Listed below are 14 crystals of space group R3m that contain tellurium together with their formation energy and volume per atom. These values were obtained from calculations with rev-vdW-DF2 performed in VASP 6.6.1.

| crystal | formation energy (eV/atom) | volume per atom (Å³) |
|---|---|---|
| Sc2GeSnTe5 | -0.7312 | 30.001 |
| Sb2TeO2 | -0.6494 | 20.139 |
| Sc2Ge3Te6 | -0.5848 | 28.474 |
| GaInTeSe | -0.3996 | 30.256 |
| Bi4Te3Se3 | -0.3190 | 31.734 |
| Pb2Bi2Te5 | -0.2549 | 35.498 |
| Sn2Bi2Te5 | -0.2387 | 34.435 |
| GeBi2Te3S | -0.2216 | 30.313 |
| In2PbTe2S2 | -0.1810 | 27.876 |
| GeBi2Te4 | -0.1738 | 32.576 |
| Ge2Bi2Te5 | -0.1456 | 31.837 |
| Pt2SnSb2Te6 | -0.1373 | 27.634 |
| Ge3Sb2Te4Se2 | -0.1186 | 28.079 |
| Ge2Sb2Te5 | -0.1006 | 30.737 |

Of the crystals in the table, Pb2Bi2Te5 had the largest volume per atom, at 35.498 Å³, and Sb2TeO2 the smallest, at 20.139 Å³. No clear relation between the volume per atom and the formation energy was evident in this table. Among the crystals in the table, 6 contain bismuth. Their mean volume per atom was 32.732 Å³, while that of the others was 27.899 Å³.